Table of minimum direct gap and ionisation energy for films that contain oxygen

My calculations with PBEsol in Quantum ESPRESSO 7.5 gave the minimum direct gap and ionisation energy of the 17 films that contain oxygen shown in the table. For the geometry of each crystal I used structures relaxed earlier with PBE.

```
crystal            crystal structure                    film  minimum direct gap (eV)  ionisation energy (eV)
Li2O(111)               antifluorite                  10.7 Å                     2.99                    3.98
Al2O3(0001)                     R-3c                   8.8 Å                     4.69                    6.61
GeO2(001)                          –   9 Å, O at the surface                     1.88                    8.10
Na2Nb2SeO5(10-11)                  –  9 Å, Se at the surface                     2.51                    6.24
Y2O3(11-20)                    P-3m1                   7.3 Å                     2.93                    4.43
ZrO2(100)                     Pca2_1                   5.3 Å                     3.72                    7.32
HfSiO4(001)                   P2_1/c                   5.0 Å                     3.36                    6.13
ScTaO4(001)                     P2/c                   5.2 Å                     2.95                    6.86
SiGeO4(010)                 P2_12_12                   9.4 Å                     3.12                    7.39
Rb2O(10-11)                     R-3m                  18.2 Å                     0.37                    1.75
SnO2(0001)                    P3_121                  12.8 Å                     1.43                    7.41
HfO2(100)                          –  10 Å, O at the surface                     4.17                    7.05
SiGeN2O(010)                      Cm                   9.0 Å                     1.81                    6.61
MgO(110)                 zinc blende                   8.2 Å                     2.97                    5.49
NaNbO3(10-11)                      –   9 Å, O at the surface                     3.94                    6.45
SiO2(100)                     rutile                   8.5 Å                     4.54                    8.63
YTaO4(100)                     I-4m2                   6.0 Å                     1.95                    5.67
```

I found the largest minimum direct gap for Al2O3(0001), at 4.69 eV, while the smallest belongs to Rb2O(10-11), at 0.37 eV. The minimum direct gap and the ionisation energy do not seem to be related in any clear way here. A similar minimum direct gap does not mean a similar ionisation energy here. Li2O(111) and ScTaO4(001) have minimum direct gaps of 2.99 eV and 2.95 eV, but ionisation energies of 3.98 eV and 6.86 eV.